# A table of degree of spin polarisation near the Fermi level, maximum atomic spin moment and Fermi velocity for crystals of two elements

We calculated the degree of spin polarisation near the Fermi level, maximum atomic spin moment and Fermi velocity of 7 crystals of two elements with PBE, using FLEUR MaX-R8.1, and collected the results in the table. The structures themselves were relaxed with PBEsol, not with the method used for the values.

| crystal | structure | degree of spin polarisation (%) | max. spin moment of an atom (μB) | mean Fermi velocity (×10⁵ m/s) |
|---|---|---|---|---|
| MoP | zinc blende | 20.87 | 0.592 | 2.6 |
| ErZn | CsCl type | 92.27 | 2.404 | 0.5 |
| Co3Ru | R-3m | 34.79 | 1.694 | 3.0 |
| MnW | R-3m | 12.11 | 1.239 | 3.8 |
| Ni3Pt | Cmmm | 68.06 | 0.789 | 2.5 |
| CrNi3 | I4/mmm | 36.91 | 1.237 | 2.5 |
| MgCo | WC type | 64.98 | 1.429 | 2.5 |

Where the degree of spin polarisation near the Fermi level is higher, the Fermi velocity is usually lower. MoP and Co3Ru break the rule: Co3Ru has a higher degree of spin polarisation near the Fermi level (34.79 % against 20.87 %) and still a higher Fermi velocity (3.0 ×10⁵ m/s against 2.6 ×10⁵ m/s). MnW has the highest Fermi velocity, 3.8 ×10⁵ m/s, and ErZn the lowest, 0.5 ×10⁵ m/s.